# Densities of states near the Fermi level of crystals of four elements

For 8 crystals of four elements, the densities of states near the Fermi level given below were obtained from rSCAN calculations performed with VASP. The crystal structures had previously been relaxed with PBEsol. Unlike the other columns, the mean atomic mass is determined by the formula alone and is not a result of the calculations.

```
crystal    structure  DOS within 0.2 eV of the Fermi level (states/eV per atom)  mean atomic mass (u)
Sr2CeWS6      P4/mmm                                                       0.46                    69
CaMgCuO3        Imm2                                                       0.11                    29
ZrHf2TiN4         Cm                                                       0.36                    69
LaYTi2O6       Fm-3m                                                       0.40                    42
CuAg2BN2      I4/mmm                                                       0.35                    53
LaGaInNi        Cmmm                                                       0.67                    96
Mg2MoN2Cl      P-6m2                                                       0.43                    35
LaFeAsO       P4/nmm                                                       0.45                    71
```

In general, a higher mean atomic mass is accompanied by a higher density of states near the Fermi level. An exception is ZrHf2TiN4: its mean atomic mass (69 u) is higher than that of Mg2MoN2Cl (35 u), yet its density of states near the Fermi level (0.36 states/eV per atom) is lower than that of Mg2MoN2Cl (0.43 states/eV per atom).